**Table of density, band gap and mean nearest-neighbour distance for crystals of space group Cm that contain sulfur**

This table gathers calculated density, band gap and mean nearest-neighbour distance for 7 crystals of space group Cm that contain sulfur. The calculations were done in GPAW with PBEsol. The mean atomic mass in the table is not a result of the calculations. It follows directly from the formula.

| crystal | density (g/cm³) | band gap (eV) | mean atomic mass (u) | mean nearest-neighbour distance (Å) |
|---|---|---|---|---|
| Cu2HgSnSeS3 | 5.9 | 0.0 | 77.7 | 2.3519 |
| Mg5Zn3TeSeS6 | 3.3 | 1.3 | 44.8 | 2.3996 |
| ZnCd4S5 | 4.8 | 1.1 | 67.5 | 2.4402 |
| Ge4TeSe2S5 | 4.9 | 0.0 | 61.4 | 2.4680 |
| Mg2Cd6TeSe4S3 | 4.9 | 1.0 | 78.9 | 2.5532 |
| ZrSnSe2S2 | 4.9 | 0.0 | 72.0 | 2.5696 |
| Ge3Sn2Te3S2 | 6.0 | 0.2 | 90.2 | 2.7515 |

Among the crystals that contain tin, 3 in all, the mean band gap is 0.1 eV, while the remaining crystals average 0.9 eV. On the whole, the band gap goes down as the density goes up: where the density is higher, the band gap tends to be smaller. Ge3Sn2Te3S2 and Ge4TeSe2S5 go against this. Although Ge3Sn2Te3S2 has the higher density of the two, 6.0 g/cm³ against 4.9 g/cm³, its band gap is larger, 0.2 eV against 0.0 eV. With PBEsol, calculated band gaps tend to come out smaller than the measured values. Calculations of this kind do not show whether all of these crystals can actually be made, and some of them exist only on paper.